### Crystals of four elements: band gap, volume per atom and effective hole mass from calculation

The table lists the calculated band gap, volume per atom and effective hole mass of 7 crystals of four elements, obtained at the PBE+D3(BJ) level with CP2K 2026.2. The average atomic mass came from the formula alone, not from the calculations.

```
crystal     structure  band gap (eV)  volume per atom (Å³)  hole mass (mₑ)  mean atomic mass (u)
AlGa2InO6          R3            2.4                  10.3           1.700                  37.7
AuBiH4O4         P2/m            2.1                  11.7           0.641                  47.4
InGaZnO4          R3m            1.1                  12.1           0.973                  44.8
Al3InAs2P2         Pm            1.0                  22.8           0.227                  50.9
AlInCdO4          R3m            1.0                  12.5           2.783                  45.5
Al4SbAs2P          Cm            0.9                  23.6           0.247                  51.3
AgBiTeSe          R3m            0.5                  32.7           0.257                 130.9
```

Crystals with a larger volume per atom mostly had a smaller band gap. The mean band gap was 1.6 eV for the 4 crystals that contain oxygen and 0.8 eV for the remainder. Among these crystals, AlGa2InO6 had the largest band gap, at 2.4 eV, and AgBiTeSe the smallest, at 0.5 eV.

As is typical for PBE+D3(BJ), the calculated band gaps tended to fall below measured values.